# Properties of crystals of space group P4mm: densities of states near the Fermi level

Calculations with r2SCAN in VASP supplied the densities of states near the Fermi level shown below for 10 crystals of space group P4mm. The crystal structures had previously been relaxed with PBEsol. The mean atomic mass is not a calculated result but follows directly from the formula.

```
crystal      DOS within 0.2 eV of the Fermi level (states/eV per atom)  mean atomic mass (u)
Co2Ni2Pt3Ru                                                      0.985                   115
HfV3CN3                                                          0.749                    48
Fe3NiPt                                                          0.638                    84
NiIrRuGe                                                         0.525                   106
LiLaCu4Ge4                                                       0.396                    69
LiLaAg4Ge4                                                       0.392                    87
LiLaAu4Ge4                                                       0.387                   122
NiBiO3                                                           0.297                    63
HfSi3CN3                                                         0.235                    40
ScTaGe2Te2                                                       0.227                   104
```

Of the crystals listed, Co2Ni2Pt3Ru has the highest density of states near the Fermi level, at 0.985 states/eV per atom, and ScTaGe2Te2 the lowest, at 0.227 states/eV per atom. No consistent connection between the mean atomic mass and the density of states near the Fermi level can be seen among these crystals. The 4 crystals that contain nickel have a mean density of states near the Fermi level of 0.611 states/eV per atom, against 0.398 states/eV per atom for the others.